## Poisson's ratio and elastic constant C33 of crystals of three elements

This table holds calculated Poisson's ratio and elastic constant C33 for 8 crystals of three elements. The calculations used PBE+D3(BJ) and were run in VASP. The atomic mass column is taken from the formula. It was not calculated.

| crystal | structure | Poisson's ratio | C33 (GPa) | mean atomic mass (u) |
|---|---|---|---|---|
| ZnSiN2 | P3m1 | 0.278 | 402 | 30 |
| Zn2PBr | P3m1 | 0.327 | 47 | 60 |
| Zn2PI | P3m1 | 0.326 | 46 | 72 |
| Zn2PCl | P3m1 | 0.339 | 46 | 49 |
| Zn2PI | R3m | 0.340 | 44 | 72 |
| AgIO4 | I-42m | 0.386 | 42 | 50 |
| LaInTe3 | P3m1 | 0.345 | 38 | 127 |
| Pt2SnS6 | P-31m | 0.261 | 26 | 78 |

The mean atomic mass and the elastic constant C33 tend to move in opposite directions in this table. Zn2PI (P3m1) and AgIO4 go against this tendency. Zn2PI (P3m1) has the higher mean atomic mass of the two (72 u against 50 u). Yet its elastic constant C33 is higher: 46 GPa against 42 GPa. Of all crystals listed, ZnSiN2 has the highest elastic constant C33 (402 GPa) and Pt2SnS6 the lowest (26 GPa).